Calculated density of states near the Fermi level and volume per atom of crystals of space group P-3m1

Calculated density of states near the Fermi level and volume per atom for 19 crystals of space group P-3m1 are given in the table. The calculations used rev-vdW-DF2 as implemented in VASP 6.6.1. The mean atomic mass is not a result of the calculations. It follows directly from the formula.

| crystal | DOS within 0.2 eV of the Fermi level (states/eV per atom) | mean atomic mass (u) | volume per atom (Å³) |
|---|---|---|---|
| Tl2PbC2 | 0.70 | 128.0 | 19.35 |
| HfTiTe4 | 0.40 | 122.8 | 28.03 |
| Zr2SnTe6 | 0.36 | 118.5 | 30.79 |
| TaPtSe4 | 0.39 | 115.3 | 22.19 |
| Hf2TaSe6 | 0.30 | 112.4 | 23.74 |
| TiMoTe4 | 0.50 | 109.0 | 25.75 |
| ZrTiTe4 | 0.41 | 108.2 | 28.00 |
| GePbC | 0.19 | 97.3 | 20.80 |
| HfMo2Se6 | 0.39 | 93.8 | 21.40 |
| Ga2Ge2Se5 | 0.19 | 75.5 | 22.22 |
| BSbAs2 | 0.36 | 70.6 | 19.60 |
| GeSnC | 0.15 | 67.8 | 18.67 |
| Ge3Se4S2 | 0.24 | 66.4 | 21.92 |
| ZrMoN2 | 0.33 | 53.8 | 11.05 |
| PtH2O2 | 0.36 | 45.8 | 8.87 |
| InAgB2C2 | 0.18 | 44.7 | 11.24 |
| AlNi | 0.69 | 42.8 | 12.87 |
| NaAgB2C2 | 0.13 | 29.4 | 9.75 |
| Al2PN | 0.30 | 24.7 | 11.84 |

There is a general tendency for the mean atomic mass to be higher in crystals whose volume per atom is larger, with some departures. One departure from the trend: ZrTiTe4 has a larger volume per atom than Tl2PbC2 (28.00 Å³ versus 19.35 Å³), while its mean atomic mass is lower (108.2 u versus 128.0 u). Averaged over the 4 crystals that contain tellurium, the volume per atom is 28.14 Å³. For the rest of the table the mean is 17.03 Å³.